I calculated the mean nearest-neighbour distance and surface energy of 11 films with (11-20) faces with PET-OMat-S, using UPET, and put the results in the table below.

```
crystal          crystal structure    film  mean nearest-neighbour distance (Å)  surface energy (J/m²)
PdPt(11-20)                   R-3m   8.4 Å                                 2.70                    1.8
IrRu(11-20)                WC type   9.5 Å                                 2.61                    3.1
AlN(11-20)                wurtzite   9.4 Å                                 1.85                    2.3
ScNbC2(11-20)                 R-3m   6.4 Å                                 2.10                    2.6
GaInAsP(11-20)                 R3m  12.4 Å                                 2.44                    0.6
KMgAs(11-20)                P6_3mc   6.7 Å                                 2.77                    0.4
FeCoNi(11-20)                 P3m1   6.3 Å                                 2.39                    2.4
CoNi(11-20)                   R-3m   6.1 Å                                 2.38                    2.4
InBP2(11-20)                  P3m1   3.6 Å                                 2.03                    0.1
ZrNbN2(11-20)                P-6m2   6.1 Å                                 2.12                    2.1
Hg5Te2S3(11-20)                R3m   4.4 Å                                 2.55                    0.0
```

Of all the entries, KMgAs(11-20) comes out with the largest mean nearest-neighbour distance (2.77 Å), while the smallest mean nearest-neighbour distance belongs to AlN(11-20) (1.85 Å). As far as I can tell, the surface energy doesn't follow the mean nearest-neighbour distance here, in either direction.